For 13 crystals that contain zinc, the formation energy, elastic constant C12, mean nearest-neighbour distance and elastic constant C44 were calculated with r2SCAN. The calculations were run in the unnamed plane-wave code, and the results are collected in the table.

| crystal | structure | formation energy (eV/atom) | C12 (GPa) | mean nearest-neighbour distance (Å) | C44 (GPa) |
|---|---|---|---|---|---|
| Ac2ZnHg | Heusler | -0.397 | 34.78 | 3.443 | 26.46 |
| LaZn | CsCl type | -0.326 | 37.20 | 3.250 | 36.86 |
| BaHfZn2 | P4/mmm | -0.075 | 44.66 | 2.991 | 31.71 |
| ZnCdHgSe3 | P3m1 | -0.592 | 39.65 | 2.558 | 15.11 |
| ZnCd3Se4 | P-43m | -0.774 | 47.61 | 2.541 | 25.61 |
| ZnCu | CsCl type | -0.103 | 128.96 | 2.528 | 98.92 |
| ZnCd2Se2S | I-4m2 | -0.801 | 32.71 | 2.510 | 27.76 |
| MgZn2Se3 | P3m1 | -1.039 | 41.87 | 2.470 | 19.99 |
| Zn2SiSnP4 | I-4 | -0.330 | 57.37 | 2.323 | 65.17 |
| Cu2ZnSnS4 | I-42m | -0.591 | 66.34 | 2.320 | 43.99 |
| ZnBe3Se4 | P-43m | -0.891 | 53.44 | 2.276 | 59.21 |
| La2MnZnO6 | R-3 | -2.902 | 145.36 | 2.018 | 65.96 |
| ScZn4InO7 | P6_3/mmc | -2.043 | 146.96 | 1.982 | 45.46 |

When the crystals are compared by mean nearest-neighbour distance, those with the larger values are mostly found to have a lower elastic constant C12. BaHfZn2 and ZnCd2Se2S go against this. Although the mean nearest-neighbour distance of BaHfZn2 (2.991 Å) is larger than that of ZnCd2Se2S (2.510 Å), a higher elastic constant C12 is obtained for BaHfZn2: 44.66 GPa against 32.71 GPa. Among the listed crystals, 5 contain selenium. Their mean elastic constant C12 is 43.06 GPa, against 82.70 GPa for the others.